# Calculated maximum atomic spin moment and maximum gap near the Fermi level for point defects in crystals that contain oxygen

The table lists the maximum atomic spin moment and maximum gap near the Fermi level of 12 point defects in crystals that contain oxygen, calculated with PBE+D3(BJ) in Quantum ESPRESSO 7.5. The structures used here come from an earlier relaxation with PBEsol.

```json
[
  {"crystal": "AlGaIn2O6", "crystal structure": "P-6m2", "defect": "25% Mg", "max. spin moment of an atom (μB)": 0.29, "max. gap near the Fermi level (eV)": 1.683},
  {"crystal": "Al2O3", "crystal structure": "R-3c", "defect": "Pb-doped, cell of 40 atoms", "max. spin moment of an atom (μB)": 0.14, "max. gap near the Fermi level (eV)": 2.944},
  {"crystal": "AlGa2InO6", "crystal structure": "R3", "defect": "In vacancy, cell of 39 atoms", "max. spin moment of an atom (μB)": 0.42, "max. gap near the Fermi level (eV)": 2.543},
  {"crystal": "Mg2ZnCdO4", "crystal structure": "P3m1", "defect": "Cd vacancy, cell of 31 atoms", "max. spin moment of an atom (μB)": 0.42, "max. gap near the Fermi level (eV)": 1.291},
  {"crystal": "CsPH2O4", "crystal structure": "P2_1/m", "defect": "Cs vacancy, cell of 31 atoms", "max. spin moment of an atom (μB)": 0.07, "max. gap near the Fermi level (eV)": 5.506},
  {"crystal": "In2Si2O7", "crystal structure": "C2/m", "defect": "14.3% N", "max. spin moment of an atom (μB)": 0.47, "max. gap near the Fermi level (eV)": 1.217},
  {"crystal": "K3BiO3", "crystal structure": "P2_13", "defect": "Pb-doped, cell of 28 atoms", "max. spin moment of an atom (μB)": 0.21, "max. gap near the Fermi level (eV)": 2.540},
  {"crystal": "MgGeO3", "crystal structure": "C2/m", "defect": "25% In", "max. spin moment of an atom (μB)": 0.35, "max. gap near the Fermi level (eV)": 2.519},
  {"crystal": "Zn2SiO4", "crystal structure": "I-42d", "defect": "Zn vacancy, cell of 27 atoms", "max. spin moment of an atom (μB)": 0.18, "max. gap near the Fermi level (eV)": 3.022},
  {"crystal": "Si2N2O", "crystal structure": "Cmc2_1", "defect": "Sb-doped, cell of 30 atoms", "max. spin moment of an atom (μB)": 0.18, "max. gap near the Fermi level (eV)": 2.274},
  {"crystal": "ZnBe3O4", "crystal structure": "I-42m", "defect": "Li-doped, +0.5% biaxial strain in the (001) plane, cell of 40 atoms", "max. spin moment of an atom (μB)": 0.11, "max. gap near the Fermi level (eV)": 4.256},
  {"crystal": "MgZnO2", "crystal structure": "P3m1", "defect": "Cu-doped, cell of 32 atoms", "max. spin moment of an atom (μB)": 0.57, "max. gap near the Fermi level (eV)": 0.835}
]
```

The maximum atomic spin moment is largest for Cu-doped MgZnO2 (0.57 μB) and smallest for the Cs vacancy in CsPH2O4 (0.07 μB). Crystals with a larger maximum atomic spin moment tend to have a smaller maximum gap near the Fermi level.

The In vacancy in AlGa2InO6 and Sb-doped Si2N2O run against this tendency. Although the maximum atomic spin moment of the In vacancy in AlGa2InO6 is larger, 0.42 μB as against 0.18 μB, its maximum gap near the Fermi level (2.543 eV) is larger than that of Sb-doped Si2N2O (2.274 eV). Of the crystals in the table, 3 contain magnesium. Their mean maximum atomic spin moment is 0.45 μB, against 0.23 μB for the remaining crystals.